**Computed densities of states near the Fermi level of crystals that contain aluminium**

The values of densities of states near the Fermi level in the table come from LDA calculations in Elk on 13 crystals that contain aluminium. A relaxation with PBE precedes these calculations and fixes the structures. The formula alone fixes the mean atomic mass, so the calculations do not affect it.

```
crystal  structure  mean atomic mass (u)  DOS within 0.2 eV of the Fermi level (states/eV per atom)
AlMo6Ge       Pm-3                 84.41                                                      0.533
Al3Cu         R-3m                 36.12                                                      0.359
AlAs     rock salt                 50.95                                                      0.428
AlMo6Sn       Pm-3                 90.17                                                      0.583
Al2Sn         Immm                 57.56                                                      0.454
ScAl     CsCl type                 35.97                                                      0.425
Al2Co       I4/mmm                 37.63                                                      0.481
AlMo6Si       Pm-3                 78.85                                                      0.513
AlGaMo6       Pm-3                 84.05                                                      0.466
ZrAl2       P6/mmm                 48.40                                                      0.411
AlNi3Bi      P-6m2                 82.41                                                      0.627
MgAl2Cu       Cmcm                 35.45                                                      0.275
MgAl          R-3m                 25.64                                                      0.415
```

A higher density of states near the Fermi level tends to go with a higher mean atomic mass in this set. ScAl and ZrAl2 run against this tendency: ScAl has the higher density of states near the Fermi level of the two (0.425 states/eV per atom against 0.411 states/eV per atom), yet its mean atomic mass, 35.97 u, is lower than that of ZrAl2, 48.40 u. A similar exception appears for Al2Co and AlAs: the density of states near the Fermi level of Al2Co is higher than that of AlAs (0.481 states/eV per atom against 0.428 states/eV per atom), but the mean atomic mass of Al2Co is lower (37.63 u against 50.95 u). The density of states near the Fermi level reaches its maximum for AlNi3Bi (0.627 states/eV per atom) and its minimum for MgAl2Cu (0.275 states/eV per atom).